# Calculated distance to the site's neighbours, maximum gap near the Fermi level and change in volume per atom of point defects in crystals that contain arsenic

Below are 15 point defects in crystals that contain arsenic. Their distance to the site's neighbours, maximum gap near the Fermi level and change in volume per atom come from r2SCAN calculations run in VASP 6.6.1.

| crystal | crystal structure | defect | mean distance to neighbours (Å) | max. gap near the Fermi level (eV) | change in volume (%) |
|---|---|---|---|---|---|
| Al2Ga2As3P | P-4m2 | N-doped, cell of 32 atoms | 2.0156 | 0.8 | -4.0 |
| Ga3AlAs4 | Cm | 12.5% Se | 2.5574 | 1.0 | 1.4 |
| Al3Ga3SbAs3P2 | P31m | Sn-doped, cell of 36 atoms | 2.6605 | 1.2 | 1.8 |
| GaAs | zinc blende | 6.25% Ge | 2.5090 | 0.7 | 1.2 |
| Al8SbAs7 | C2 | 14.3% Sn | 2.6417 | 1.0 | 3.5 |
| Al4AsP3 | I-42m | Sn-doped, −0.5% biaxial strain in the (001) plane, cell of 32 atoms | 2.6117 | 0.6 | 1.6 |
| Al2Ga3As2P3 | Cm | 16.7% Mg | 2.5149 | 1.7 | 1.0 |
| AlIn2SbAs2 | Imm2 | 25% Te | 2.8565 | 0.3 | 6.4 |
| Ga2AsP | Cm | 5.56% Sn | 2.5593 | 1.4 | 1.6 |
| Al3Ga4As7 | R3m | Bi-doped, cell of 42 atoms | 2.6496 | 0.9 | 1.6 |
| Al4As3P | Pmm2 | 6.25% Pb | 2.7542 | 1.0 | 2.5 |
| AlGa2As3 | P3m1 | Si-doped, cell of 36 atoms | 2.4241 | 1.0 | 0.4 |
| Al3AsPN | Imm2 | Sn-doped, cell of 30 atoms | 2.4986 | 0.5 | 1.8 |
| AlAs | zinc blende | P-doped, cell of 54 atoms | 2.5243 | 0.5 | 0.3 |
| Al3BAs4 | R3m | Ga-doped, cell of 32 atoms | 2.4207 | 0.6 | -0.1 |

No crystal here has a maximum gap near the Fermi level above that of Al2Ga3As2P3 with 16.7% Mg, which is 1.7 eV, and none has one below that of AlIn2SbAs2 with 25% Te, which is 0.3 eV. There is no clear connection here between the maximum gap near the Fermi level and the distance to the site's neighbours.